Calculated lattice parameter a, minimum optical phonon frequency and maximum zone-centre phonon frequency without LO shift for crystals of the Cu3Au type that contain gallium

For this exercise we calculated the lattice parameter a, minimum optical phonon frequency and maximum zone-centre phonon frequency without LO shift of 6 crystals of the Cu3Au type that contain gallium with PET-OMAD-S, using UPET, and collected the results in the table. Mind that the mean atomic mass was not calculated in the same sense as the other columns: it is fixed by the chemical formula.

```
crystal  mean atomic mass (u)  a (Å)  min. optical phonon at Γ (cm⁻¹)  max. phonon at Γ, no LO shift (cm⁻¹)
Ga3Rh                   78.02  3.879                            −29.7                                   196
LuGa3                   96.03  4.147                             41.8                                   180
YGa3                    74.52  4.209                             86.3                                   203
LiGa3                   54.03  3.989                             91.0                                   329
ZrGa3                   75.10  4.054                            107.2                                   218
ScGa3                   63.53  4.045                            123.8                                   246
```

The minimum optical phonon frequency ranges from −29.7 cm⁻¹ for Ga3Rh to 123.8 cm⁻¹ for ScGa3. In most cases, the crystal with the higher minimum optical phonon frequency also has the higher maximum zone-centre phonon frequency without LO shift. The tendency does not hold for LuGa3 and Ga3Rh. The minimum optical phonon frequency of LuGa3 is higher, 41.8 cm⁻¹ against −29.7 cm⁻¹, but its maximum zone-centre phonon frequency without LO shift, 180 cm⁻¹, is lower than that of Ga3Rh, 196 cm⁻¹. In the table of phonon frequencies, a negative value stands for an imaginary frequency. Whenever one appears, the structure is not stable in this form.